We use Quantum ESPRESSO with PBE to calculate the volume per atom and formation energy of 14 crystals of space group R-3m. The table shows the results.

| crystal | volume per atom (Å³) | formation energy (eV/atom) |
|---|---|---|
| Sc3InN4 | 11.851 | −1.3435 |
| TiAl4 | 16.691 | −0.1034 |
| AgIr | 15.842 | 0.3734 |
| LiY3Mg2Pd2 | 23.871 | −0.3019 |
| HgSn3S4 | 24.065 | −0.3068 |
| Al4Rh | 15.732 | −0.3203 |
| PtPb3S8 | 26.243 | −0.0964 |
| Mg3Zn2O5 | 9.837 | −2.1227 |
| YSc4N5 | 12.117 | −1.8511 |
| Sc8AlInN10 | 11.347 | −1.5801 |
| LiSbF4 | 13.675 | −2.3516 |
| LiYF4 | 13.220 | −3.6112 |
| TiSnN2 | 12.497 | −0.4255 |
| Si4Ge | 21.010 | 0.0135 |

As a rule, the table shows a higher formation energy for crystals whose volume per atom is larger. The trend breaks for HgSn3S4 and AgIr. Although the volume per atom of HgSn3S4 is larger (24.065 Å³, compared with 15.842 Å³ for AgIr), the formation energy of HgSn3S4 is lower (−0.3068 eV/atom, compared with 0.3734 eV/atom).